# Films with (11-20) faces: maximum atomic spin moment, surface energy, work function and mean nearest-neighbour distance

For 6 films with (11-20) faces I calculated the maximum atomic spin moment, surface energy, work function and mean nearest-neighbour distance with PBEsol, using VASP. The results are in the table below.

| crystal | crystal structure | film | max. spin moment of an atom (μB) | surface energy (J/m²) | work function (eV) | mean nearest-neighbour distance (Å) |
|---|---|---|---|---|---|---|
| Dy(11-20) | hcp | 3.5 Å | 4.6 | 0.925 | 2.769 | 3.56 |
| MnTe(11-20) | NiAs type | 6.2 Å | 3.8 | 0.655 | 4.434 | 2.66 |
| NaCrS2(11-20) | R-3m | 5.3 Å | 2.8 | 0.838 | 3.809 | 2.39 |
| CoRh(11-20) | WC type | 3.9 Å | 2.0 | 2.708 | 4.563 | 2.38 |
| Ni(11-20) | hcp | 3.7 Å | 0.8 | 2.619 | 4.554 | 2.30 |
| NiCu(11-20) | WC type | 4.9 Å | 0.4 | 2.353 | 4.592 | 2.38 |

Where the maximum atomic spin moment is larger, the mean nearest-neighbour distance is usually larger too. One exception is Ni(11-20): its maximum atomic spin moment is larger than that of NiCu(11-20) (0.8 μB against 0.4 μB), yet its mean nearest-neighbour distance is smaller (2.30 Å against 2.38 Å). The largest maximum atomic spin moment in the table belongs to Dy(11-20) (4.6 μB), the smallest to NiCu(11-20) (0.4 μB).